### Calculated minimum direct gap and effective electron mass of crystals that contain tantalum

This table gives minimum direct gap and effective electron mass for 20 crystals that contain tantalum. None of these values are measured. They come from LDA calculations carried out in GPAW 26.7.0. We took the structures as relaxed with PBE and did not relax them again. The mean atomic mass in the table is not a result of the calculations. It follows directly from the formula.

| crystal | mean atomic mass (u) | minimum direct gap (eV) | electron mass (mₑ) |
|---|---|---|---|
| Li2TaOF5 (P3_1) | 33.98 | 4.71 | 7.171 |
| TaPbAsO6 (P312) | 62.12 | 1.35 | 0.503 |
| TaAgO3 (cubic perovskite) | 67.36 | 2.07 | 0.321 |
| KTaO3 (cubic perovskite) | 53.61 | 2.65 | 0.390 |
| LuScTa2O8 (Imm2) | 59.15 | 3.27 | 0.961 |
| TaNbH2O6 (R3) | 37.19 | 2.90 | 0.698 |
| TaNbS5 (Cm) | 62.02 | 0.72 | 0.582 |
| Na2TaNbO6 (R3) | 41.58 | 2.64 | 0.716 |
| ScTa2AlO8 (Imm2) | 46.82 | 2.58 | 0.878 |
| Ta3SbO10 (Pm) | 58.90 | 1.63 | 0.637 |
| Li2TaNbO6 (P4/m) | 38.37 | 2.30 | 0.443 |
| TaFeSb (half-Heusler) | 119.52 | 1.32 | 0.330 |
| TaNbO5 (P2/m) | 50.55 | 2.59 | 1.370 |
| TaPb2BiO6 (Amm2) | 90.03 | 1.94 | 0.579 |
| Na2TaNbO6 (P4/m) | 41.58 | 2.12 | 0.414 |
| TaGaO4 (Cmc2_1) | 52.44 | 2.35 | 0.657 |
| TaNbAl2N4O2 (P1) | 41.58 | 2.83 | 3.040 |
| HfTa2ZnO8 (P2) | 61.15 | 3.58 | 1.407 |
| YTaO4 (C2/m) | 55.64 | 4.24 | 1.072 |
| LuTaPb2O6 (R3) | 86.63 | 1.69 | 1.050 |

Crystals with a larger effective electron mass mostly have a larger minimum direct gap as well, though this is a tendency and not a strict rule. The trend does not hold for LuTaPb2O6 and KTaO3. The effective electron mass is 1.050 mₑ for LuTaPb2O6 and 0.390 mₑ for KTaO3, while the minimum direct gap is 1.69 eV and 2.65 eV respectively, so the minimum direct gap of LuTaPb2O6 is smaller. Looking at the effective electron mass column, the largest value is 7.171 mₑ for Li2TaOF5 and the smallest is 0.321 mₑ for TaAgO3.